# Computed formation energy and mean nearest-neighbour distance, crystals that contain cobalt

This table holds the formation energy and mean nearest-neighbour distance of 8 crystals that contain cobalt, calculated with PET-OMat-S in UPET 0.3.1.

```
crystal	structure	formation energy (eV/atom)	mean nearest-neighbour distance (Å)
Co3Ni2Pd2	R3m	0.074	2.526
FeCo2Cu	P4/mmm	0.066	2.509
Nb3Co6NiW3	Cm	-0.116	2.503
Fe3CoNi3	Imm2	-0.006	2.489
TiCo4Mo	Pmma	-0.136	2.457
In2Co3S2	R-3m	-0.356	2.301
AlCo2Si2	P-3m1	-0.528	2.296
Mn2GaCoN	P4/mmm	-0.299	2.036
```

As a rule in this table, a higher formation energy goes together with a larger mean nearest-neighbour distance. Fe3CoNi3 and Nb3Co6NiW3 go against this. Fe3CoNi3 has the higher formation energy of the two, -0.006 eV/atom compared with -0.116 eV/atom, but its mean nearest-neighbour distance, 2.489 Å, is smaller than the 2.503 Å of Nb3Co6NiW3. Co3Ni2Pd2 has the highest formation energy in the table, 0.074 eV/atom, and AlCo2Si2 has the lowest formation energy, -0.528 eV/atom. Averaged over the 3 crystals that contain nickel, the formation energy is -0.016 eV/atom. For the rest it is -0.251 eV/atom.